Using GPAW and RPBE, we obtained the band gaps of 8 crystals that contain lead, listed in the table that follows. The crystal structures had been relaxed with PBE before these calculations. Unlike the calculated values, the mean atomic mass comes from the formula rather than from the calculations.

| crystal | band gap (eV) | mean atomic mass (u) |
|---|---|---|
| CaTi2PbO6 (I-42m) | 1.9 | 43.9 |
| HfTiPb2O6 (Pmm2) | 2.4 | 73.7 |
| ZrHfPb2O6 (P4/mmm) | 2.4 | 78.0 |
| PtPb3S8 (R-3m) | 0.3 | 89.4 |
| Ba2PbP2 (P-4m2) | 0.0 | 108.8 |
| Pb2SeS (Pmmm) | 0.4 | 131.4 |
| ZnPbTe2 (R-3m) | 0.0 | 131.9 |
| Pb3Bi2 (P-3m1) | 0.0 | 207.9 |

Crystals with a larger band gap tend to have a lower mean atomic mass, though not necessarily without exceptions. The trend does not hold for ZrHfPb2O6 and CaTi2PbO6. Although the band gap of ZrHfPb2O6 is larger (2.4 eV versus 1.9 eV), its mean atomic mass (78.0 u) is higher than that of CaTi2PbO6 (43.9 u). Splitting the table, we find a mean band gap of 2.2 eV for the 3 crystals that contain oxygen and of 0.1 eV for all others. Band gaps calculated with RPBE are usually smaller than measured ones.